Crystals of space group I4/mmm that contain platinum: formation energy and shear modulus

The table lists formation energy and shear modulus for 11 crystals of space group I4/mmm that contain platinum. All values were calculated at the MACE-MPA-0 level with MACE.

```
crystal,formation energy (eV/atom),shear modulus (GPa)
Ga2Pd5Pt,-0.4639,49.6
ZrPt8,-0.4928,74.2
Fe2NiPt,-0.1602,78.0
Fe3Ni4Pt,-0.1024,96.4
MnCo2Ni4Pt,-0.0561,103.0
Mn2CoNi12Pt,-0.0585,94.1
MnCo4Ni2Pt,-0.0305,106.4
ZrCo2Pt2,-0.3443,35.3
Co8Pt,-0.0124,110.7
FeCo2Pt2,-0.0452,65.2
FeCoNi4Pt6,-0.1275,85.7
```

The shear modulus ranges from 35.3 GPa for ZrCo2Pt2 to 110.7 GPa for Co8Pt. A higher shear modulus mostly goes with a higher formation energy here.

The tendency does not hold for Fe3Ni4Pt compared with FeCo2Pt2. Fe3Ni4Pt has the higher shear modulus, 96.4 GPa against 65.2 GPa. Its formation energy of -0.1024 eV/atom is still lower than the -0.0452 eV/atom of FeCo2Pt2. Among the entries, 6 contain nickel. Their shear modulus averages 93.9 GPa, while the other crystals average 67.0 GPa. Calculations like these do not show which crystals can be made. A few of the crystals listed exist only on paper.